For each of 12 crystals of space group C2/m, the table gives shear modulus, bulk modulus and formation energy. Values are results of MACE-MPA-0 calculations carried out with MACE 0.3.16.

| crystal | shear modulus (GPa) | bulk modulus (GPa) | formation energy (eV/atom) |
|---|---|---|---|
| Ti5NbN6 | 149.8 | 255.78 | -1.65 |
| Zr4Hf2C3N3 | 145.9 | 240.15 | -1.28 |
| Zr2Hf4C3N3 | 138.0 | 257.93 | -1.32 |
| Co2Ir | 134.4 | 244.62 | 0.05 |
| NbW2Mo3 | 118.8 | 315.33 | -0.06 |
| FeNi2B3 | 109.7 | 231.85 | -0.26 |
| HfNbAl4C6 | 72.8 | 171.39 | 0.07 |
| AlGaCu2O4 | 62.9 | 148.13 | -1.82 |
| Fe3Pt2 | 56.1 | 179.68 | -0.11 |
| Pb4Te2SeS | 21.5 | 41.48 | -0.49 |
| HfCu2Se3 | 20.0 | 41.64 | -0.74 |
| TlBiTeSe | 14.7 | 29.00 | -0.40 |

In this table the shear modulus is highest for Ti5NbN6 and lowest for TlBiTeSe, with values of 149.8 GPa and 14.7 GPa. The shear modulus and the bulk modulus broadly rise together: a higher shear modulus usually comes with a higher bulk modulus. Zr4Hf2C3N3 and NbW2Mo3 do not follow this tendency. Zr4Hf2C3N3 has the higher shear modulus (145.9 GPa against 118.8 GPa), but its bulk modulus (240.15 GPa) is lower than that of NbW2Mo3 (315.33 GPa). The 3 crystals that contain selenium have a mean shear modulus of 18.7 GPa. For the others the mean is 109.8 GPa.